### Maximum atomic spin moments calculated for crystals that contain iron

Using FLEUR with WC, we calculated the maximum atomic spin moments of 18 crystals that contain iron. The table summarizes the values. The structures used here come from an earlier relaxation with PBE. The mean atomic mass is taken from the formula of each crystal and was not calculated.

| crystal | max. spin moment of an atom (μB) | mean atomic mass (u) |
|---|---|---|
| Mn2FeTe3 (R32) | 3.6 | 91.4 |
| FeNi (P4/mmm) | 2.7 | 57.3 |
| FeNi (C2/m) | 2.6 | 57.3 |
| AlGa2Fe9 (I4/mmm) | 2.4 | 55.8 |
| FeSi2 (fluorite) | 0.0 | 37.3 |
| La4MnFeRu2Si4 (I-42m) | 2.2 | 81.7 |
| Fe3Ni (Cu3Au type) | 2.5 | 56.6 |
| Nb2MnFe (P4/mmm) | 1.2 | 74.1 |
| Fe2Ni2PdIr3 (Pmm2) | 2.9 | 114.0 |
| Fe3Co (Fm-3m) | 2.6 | 56.6 |
| FeCu2SnS4 (I-42m) | 3.1 | 53.7 |
| Ta2MnFe (P4/mmm) | 1.0 | 118.2 |
| FeNi5 (P-3m1) | 2.5 | 58.2 |
| FeNi9Pt2 (P4/mmm) | 2.9 | 81.2 |
| Mn6FeNi7 (P4/mmm) | 3.5 | 56.9 |
| FeCoNi (P2/m) | 2.6 | 57.8 |
| FeCo (CsCl type) | 2.8 | 57.4 |
| FeS (P4/nmm) | 1.3 | 44.0 |

There is no clear connection between the mean atomic mass and the maximum atomic spin moment of these crystals. Of the crystals in the table, Mn2FeTe3 has the largest maximum atomic spin moment, at 3.6 μB, and FeSi2 has the smallest, at 0.0 μB.